For 7 point defects in crystals that contain magnesium, the table gives the maximum shift of a host atom, defect formation energy, maximum gap near the Fermi level and outward shift of the neighbours. These are calculated values, obtained with PBEsol in VASP 6.6.1.

```
crystal     crystal structure                                                                      defect  max. shift of a host atom (Å)  defect formation energy (eV)  max. gap near the Fermi level (eV)  mean outward shift of neighbours (Å)
Mg4ZnO5                  R-3m                                  Mg vacancy (site 1 of 2), cell of 39 atoms                          0.162                         7.863                                3.28                                 0.129
Mg6ZnCdO8              P4/mmm                         O vacancy (next to 2 Cd and 4 Mg), cell of 31 atoms                          0.608                         3.894                                2.05                                −0.075
Mg2ZnO3                 P-3m1                         O vacancy (next to 3 Mg and 3 Zn), cell of 23 atoms                          0.142                         5.321                                1.93                                −0.041
Mg3ZnO4                    Pm                                   O vacancy (site 3 of 4), cell of 31 atoms                          0.027                         6.208                                1.80                                 0.009
MgSn2Br6                P-31m                                                Sn vacancy, cell of 26 atoms                          0.475                         1.925                                1.29                                −0.039
Mg3P2                   P-3m1                                  Mg vacancy (4-fold site), cell of 29 atoms                          0.342                         3.089                                1.28                                 0.092
Mg2SiSnAs4                 C2  Si-on-Sn antisite, −3% biaxial strain in the (110) plane, cell of 32 atoms                          0.245                        −0.139                                1.07                                −0.225
```

In this table, the Mg vacancy in Mg4ZnO5 has the largest maximum gap near the Fermi level, at 3.28 eV, and the Si-on-Sn antisite in Mg2SiSnAs4 the smallest, at 1.07 eV. On the whole, a higher defect formation energy goes with a larger maximum gap near the Fermi level, but not in every case. Compare the O vacancy in Mg3ZnO4 and the O vacancy in Mg6ZnCdO8. The defect formation energy is higher for the O vacancy in Mg3ZnO4 (6.208 eV against 3.894 eV), but the maximum gap near the Fermi level of the O vacancy in Mg3ZnO4 is smaller (1.80 eV against 2.05 eV), contrary to the trend. Crystals that contain oxygen, 4 in this table, average 2.26 eV in maximum gap near the Fermi level, while the others average 1.21 eV. The defect energies are for neutral defects, with atoms exchanged with the pure elements.